# Minimum direct gap and ionisation energy of sheets that contain bromine

For 13 sheets that contain bromine, the minimum direct gap and ionisation energy were calculated with HSE06@PBE using GPAW. The results are collected in the following table. All calculations used structures that had previously been relaxed with r2SCAN+D3(BJ).

```
crystal,form,minimum direct gap (eV),ionisation energy (eV)
NbS2Br2,single layer,2.577,5.97
AuBr,4 layers,2.513,5.76
MoTe4Br,2 layers,1.398,5.15
BiBr3,2 layers,3.673,7.63
IrBr3,2 layers,2.920,6.50
Nb2SeS3Br4,3 layers,2.120,5.79
CdBr2,2 layers,4.175,7.97
Bi2BrClO2,2 layers,3.912,7.89
NbSeSBr2,single layer,2.049,5.86
BiBrO,3 layers,3.458,7.75
Mg4I5Br3,2 layers,4.685,7.04
InBr3,2 layers,3.971,8.06
ZrBrN,2 layers,3.135,7.04
```

The largest minimum direct gap in the table belongs to Mg4I5Br3 (4.685 eV), whereas the smallest minimum direct gap is found for MoTe4Br (1.398 eV). In general, the minimum direct gap is larger where the ionisation energy is higher. The trend does not hold for all pairs. The ionisation energy of Bi2BrClO2 is higher than that of Mg4I5Br3 (7.89 eV against 7.04 eV), but its minimum direct gap is smaller (3.912 eV against 4.685 eV). Taken as a group, the 3 crystals that contain niobium have a mean minimum direct gap of 2.249 eV, against 3.384 eV for the rest of the table.